Computed transverse speed of sound, shear modulus, longitudinal speed of sound and band gap of crystals of space group P-43m

For 11 crystals of space group P-43m we computed the transverse speed of sound, shear modulus, longitudinal speed of sound and band gap at the PBEsol level in the unnamed code. The results are given in the following table.

| crystal | transverse speed of sound (km/s) | shear modulus (GPa) | longitudinal speed of sound (km/s) | band gap (eV) |
|---|---|---|---|---|
| Al3InN4 | 4.61 | 95.8 | 8.29 | 2.5 |
| SnC7 | 6.22 | 204.3 | 10.25 | 1.3 |
| TaCu3Te4 | 1.81 | 23.9 | 3.06 | 1.0 |
| ZrTi3Ni4Ge4 | 3.58 | 89.3 | 6.30 | 0.7 |
| Hg3PbS4 | 1.00 | 7.0 | 2.97 | 0.6 |
| Lu3YNi4Sb4 | 2.68 | 66.7 | 4.58 | 0.2 |
| Sc4Au4GeSn3 | 2.33 | 48.7 | 4.32 | 0.2 |
| Sc4Pd3PtSb4 | 2.60 | 52.9 | 4.85 | 0.2 |
| Hg3PbTe4 | 0.75 | 4.1 | 2.40 | 0.0 |
| Ga4SbAs3 | 2.67 | 38.4 | 4.61 | 0.0 |
| In4PN3 | 2.59 | 41.8 | 5.15 | 0.0 |

The shear modulus is highest for SnC7 (204.3 GPa) and lowest for Hg3PbTe4 (4.1 GPa). There is a tendency for a higher transverse speed of sound to come with a higher shear modulus, with some exceptions. For Ga4SbAs3 against Sc4Au4GeSn3 it works the other way: the higher transverse speed of sound belongs to Ga4SbAs3 (2.67 km/s against 2.33 km/s), but the shear modulus of Ga4SbAs3 is lower (38.4 GPa against 48.7 GPa).